### Formation energy, Fermi velocity and density of states near the Fermi level across crystals of two elements

Calculations with rVV10 in VASP supplied the formation energy, Fermi velocity and density of states near the Fermi level for the 8 crystals of two elements listed here. The mean atomic mass in the table is not a result of the calculations. It follows directly from the chemical formula.

| crystal | structure | mean atomic mass (u) | formation energy (eV/atom) | mean Fermi velocity (×10⁵ m/s) | DOS within 0.2 eV of the Fermi level (states/eV per atom) |
|---|---|---|---|---|---|
| PdSn | NiAs type | 112.6 | −0.47 | 7.57 | 0.54 |
| TiSn | NiAs type | 83.3 | −0.04 | 2.79 | 0.65 |
| NbW | CsCl type | 138.4 | −0.05 | 7.29 | 0.67 |
| ReW2 | Fmmm | 184.6 | 0.08 | 6.31 | 0.78 |
| FePd2 | P-3m1 | 89.6 | −0.03 | 4.09 | 0.83 |
| TaNb | CsCl type | 136.9 | 0.00 | 5.37 | 1.49 |
| NbV | CsCl type | 71.9 | 0.05 | 4.00 | 1.88 |
| TiNb | CsCl type | 70.4 | 0.08 | 3.65 | 2.11 |

Broadly speaking, Fermi velocity and mean atomic mass increase together in this table. The tendency does not hold everywhere. For PdSn, the Fermi velocity is 7.57 ×10⁵ m/s, above the 6.31 ×10⁵ m/s of ReW2, but the mean atomic mass of PdSn, 112.6 u, is lower than that of ReW2, 184.6 u. Of all the entries, PdSn shows the highest Fermi velocity and TiSn the lowest: 7.57 ×10⁵ m/s against 2.79 ×10⁵ m/s.